## Point defects in crystals that contain aluminium: distance to the site's neighbours, density of states near the Fermi level and change in volume per atom

Here we collect 13 point defects in crystals that contain aluminium and list their distance to the site's neighbours, density of states near the Fermi level and change in volume per atom. All values were calculated with PBEsol, using the unnamed code.

```
crystal      crystal structure                                                                defect  mean distance to neighbours (Å)  DOS within 0.4 eV of the Fermi level (states/eV per atom)  change in volume (%)
AlCu                      C2/m                                                                20% Sn                            2.804                                                      0.249                 6.480
Al3Pt2                   P-3m1  Ga-doped, −0.8% biaxial strain in the (0001) plane, cell of 45 atoms                            2.799                                                      0.186                 0.026
Al6Cu3IrRu4               Amm2                                                              16.7% Ga                            2.756                                                      0.505                 0.219
Al3Ni                     Cmmm                                                              12.5% Pd                            2.753                                                      0.419                 0.993
Al3Cu4                    R-3m                                                              8.33% Ge                            2.720                                                      0.313                 0.153
Al2Cu3Pt5                 C2/m                                            Au-doped, cell of 30 atoms                            2.717                                                      0.484                 0.602
AlRu                 CsCl type                                            Mg-doped, cell of 64 atoms                            2.705                                                      0.733                 0.673
Al4NiPt3                    R3                                            Li-doped, cell of 32 atoms                            2.658                                                      0.155                 0.811
AlNi                 CsCl type                                                              12.5% Hf                            2.574                                                      0.491                 4.783
Al6Ni2CuPt                P3m1                                            Cd-doped, cell of 30 atoms                            2.573                                                      0.256                 1.519
AlCo                 CsCl type                                            In-doped, cell of 32 atoms                            2.520                                                      0.523                 2.017
AlGa8Ni6                   R-3                                            Ge-doped, cell of 30 atoms                            2.387                                                      0.277                 0.036
Ta4AlC3               P6_3/mmc                                                              4.17% Ti                            2.192                                                      0.292                -0.482
```

The density of states near the Fermi level and the change in volume per atom of these crystals do not follow each other in any clear way.